We calculated the density and volume per atom of 10 crystals of space group P6/mmm that contain carbon with PBE, using VASP. The results are shown in the table below. Unlike the other columns, the mean atomic mass needs no calculation of this kind. We can work it out from the formula alone.

<table>
<tr><th>crystal</th><th>density (g/cm³)</th><th>volume per atom (Å³)</th><th>mean atomic mass (u)</th></tr>
<tr><td>Ir3C2</td><td>13.5</td><td>14.77</td><td>120</td></tr>
<tr><td>HfC</td><td>8.9</td><td>17.86</td><td>95</td></tr>
<tr><td>RuC5</td><td>4.8</td><td>9.25</td><td>27</td></tr>
<tr><td>ZrC</td><td>4.7</td><td>18.19</td><td>52</td></tr>
<tr><td>Zr2SiC2</td><td>4.7</td><td>16.66</td><td>47</td></tr>
<tr><td>VCrC2</td><td>3.7</td><td>14.38</td><td>32</td></tr>
<tr><td>P5C</td><td>3.6</td><td>12.83</td><td>28</td></tr>
<tr><td>MnC6</td><td>3.5</td><td>8.53</td><td>18</td></tr>
<tr><td>TiC</td><td>2.8</td><td>17.64</td><td>30</td></tr>
<tr><td>B3C</td><td>2.5</td><td>7.36</td><td>11</td></tr>
</table>

In this table, a higher density mostly comes with a higher mean atomic mass. We should read this as a tendency, since not every pair of crystals follows it. We can see an exception when we compare RuC5 with VCrC2. RuC5 has the higher density (4.8 g/cm³ against 3.7 g/cm³), and yet its mean atomic mass of 27 u is lower than the 32 u of VCrC2. At first it may seem odd that VCrC2 is less dense than RuC5 while having heavier atoms. The explanation lies in the space each atom occupies: 14.38 Å³ in VCrC2 against 9.25 Å³ in RuC5. Since density is mean atomic mass over volume per atom, this is enough to make VCrC2 the less dense crystal. A simple series shows a clear trend. In TiC 2.8 g/cm³, ZrC 4.7 g/cm³, HfC 8.9 g/cm³, one element is replaced by the next one down its group, and each replacement raises the density.